The table lists the volume per atom and formation energy of 16 crystals that contain titanium, as calculated with SevenNet-l3i5 in SevenNet.

```
crystal     structure  volume per atom (Å³)  formation energy (eV/atom)
TiZnAu6        P4/mmm                 17.50                      −0.186
TiAl2Mo          Amm2                 15.69                      −0.229
Ti2Al8NiCu     P4/mmm                 17.75                      −0.231
Ti3Ru4         I4/mmm                 14.71                      −0.333
TiZnGaIr        F-43m                 14.54                      −0.505
ZrTiSi4          Amm2                 15.52                      −0.629
ZrTiS4          P-4m2                 20.27                      −1.122
Ti7CrN8         P-3m1                  9.59                      −1.410
TiGe2SnO6        Pmm2                 14.23                      −1.677
ZrTi2Pb3O9      P-3m1                 13.50                      −2.324
MgTiO3            R-3                 10.55                      −2.963
TiO2             Pbca                 11.03                      −3.033
Ba3Ti2TaO9     P4/mmm                 13.60                      −3.046
HfTi3O8         P-42m                 10.32                      −3.063
ZrHfTi2O8        P422                 10.72                      −3.199
ZrHf2TiO8       P-42m                 11.02                      −3.334
```

Where the formation energy is higher, the volume per atom is usually larger too. One exception is given by Ti7CrN8 and Ba3Ti2TaO9, with values of formation energy of −1.410 eV/atom and −3.046 eV/atom and values of volume per atom of 9.59 Å³ and 13.60 Å³. Here the crystal with the higher formation energy, Ti7CrN8, has the smaller volume per atom. A mean volume per atom of 11.87 Å³ is found for the 8 crystals that contain oxygen. For the others, the mean is 15.70 Å³.